In this section I turn to 6 crystals of three elements. Their density, mean nearest-neighbour distance and net spin moment per atom, as listed below, come from calculations with LDA that I carried out in CP2K. Note that only the mean atomic mass is not calculated here: it is determined by the formula.

```
crystal                   density (g/cm³)  mean nearest-neighbour distance (Å)  net moment per atom (μB)  mean atomic mass (u)
KCoF3 (cubic perovskite)              4.2                                 2.14                       0.6                    31
Co4Si3Ge (Pm)                         7.2                                 2.25                       0.0                    49
MgMnS2 (R3m)                          2.8                                 2.38                       1.2                    36
MnGaCo2 (Heusler)                     9.3                                 2.42                       1.0                    61
MnZnSe2 (Cm)                          5.2                                 2.42                       0.0                    70
Mg2MnIn (Heusler)                     4.7                                 2.92                       1.0                    55
```

Of the crystals in the table, MnGaCo2 has the highest density, 9.3 g/cm³, and MgMnS2 the lowest, 2.8 g/cm³. On the whole, crystals with a higher mean atomic mass also have a higher density, although the rule is not without exceptions. A counterexample: MgMnS2 (mean atomic mass 36 u, density 2.8 g/cm³) and KCoF3 (mean atomic mass 31 u, density 4.2 g/cm³). The mean atomic mass of MgMnS2 is higher, yet its density is lower. Comparing MgMnS2 with KCoF3, the heavier atoms of MgMnS2 are outweighed by the larger space they fill. With a volume per atom of 21.381 Å³ against 12.396 Å³, MgMnS2 ends up as the less dense crystal. Among the crystals that contain cobalt, of which there are 3, the density averages 6.9 g/cm³, while among the rest it averages 4.2 g/cm³.